# Point defects in crystals that contain platinum compared by distance to the site's neighbours and change in volume per atom

All values in the table are calculated. They cover the distance to the site's neighbours and change in volume per atom of 10 point defects in crystals that contain platinum and come from MACE-MPA-0 runs in MACE.

| crystal | crystal structure | defect | mean distance to neighbours (Å) | change in volume (%) |
|---|---|---|---|---|
| YPtBi | half-Heusler | Sb-doped, cell of 24 atoms | 2.84 | −0.83 |
| FePt3 | P4/mmm | Ni-doped, cell of 32 atoms | 2.77 | −0.33 |
| Pt2Si3Sn2C3 | P3m1 | N-doped, cell of 40 atoms | 1.78 | −0.31 |
| AlPt | P2_13 | 6.25% Ga | 2.64 | 0.20 |
| LiPt2 | cubic Laves | Mg-doped, cell of 24 atoms | 3.12 | 0.50 |
| NiPtSi2 | P4mm | 12.5% Au | 2.54 | 0.69 |
| Pt2Bi3Sb | R-3 | Pb-doped, cell of 24 atoms | 2.94 | 0.83 |
| PtSi | Pnma | 12.5% Ge | 2.67 | 1.33 |
| CoPt | R-3m | 25% Zn | 2.70 | 1.99 |
| CdPtF6 | R-3 | Bi-doped, cell of 32 atoms | 2.23 | 6.87 |

Mg-doped LiPt2 has the largest distance to the site's neighbours in the table (3.12 Å), and N-doped Pt2Si3Sn2C3 the smallest distance to the site's neighbours (1.78 Å). The change in volume per atom and the distance to the site's neighbours do not appear to be related here in any clear way. Splitting the table, the 3 crystals that contain silicon give a mean distance to the site's neighbours of 2.33 Å, the remainder 2.75 Å.